For 14 films with (100) faces that contain phosphorus, the electron affinity, surface energy, mean nearest-neighbour distance and band gap were calculated with PBEsol in GPAW, and the table gathers the results.

```
crystal	crystal structure	film	electron affinity (eV)	surface energy (J/m²)	mean nearest-neighbour distance (Å)	band gap (eV)
In3SbAsP(100)	Imm2	4.4 Å	3.8	0.450	2.5711	1.0
ZnPbPF(100)	P4/nmm	7.9 Å	3.6	0.509	2.3408	1.2
In3As2P(100)	Imm2	6.4 Å	4.6	0.635	2.5679	0.4
NaZnP(100)	P4/nmm	6.0 Å	3.4	0.659	2.5602	0.5
Al2InAsP2(100)	Imm2	4.0 Å	3.8	0.674	2.3582	1.9
Al2AsP(100)	Pmn2_1	3.9 Å	3.8	0.733	2.3318	2.0
BaCdPF(100)	P4/nmm	6.4 Å	3.0	0.748	2.5437	0.7
AlIn4SbP4(100)	I-4	18.7 Å	3.6	0.841	2.4908	1.0
InB2P3(100)	Imm2	6.8 Å	4.7	0.934	2.0392	0.6
Al2InP3(100)	I-4m2	5.9 Å	5.1	0.946	2.3904	0.4
Al2BP3(100)	I-4m2	7.2 Å	4.9	0.966	2.1574	0.2
Al3AsP2(100)	Imm2	5.9 Å	5.2	0.984	2.3632	0.3
Al5AsP4(100)	Imm2	5.8 Å	5.2	1.014	2.3554	0.3
TaPO5(100)	P4/nmm	6.5 Å	5.1	1.187	1.6414	2.9
```

Crystals with a higher surface energy tend to have a larger electron affinity as well. BaCdPF(100) and In3SbAsP(100) do not fit the pattern. The surface energy of BaCdPF(100), 0.748 J/m², is higher than that of In3SbAsP(100), 0.450 J/m², but its electron affinity is smaller: 3.0 eV versus 3.8 eV.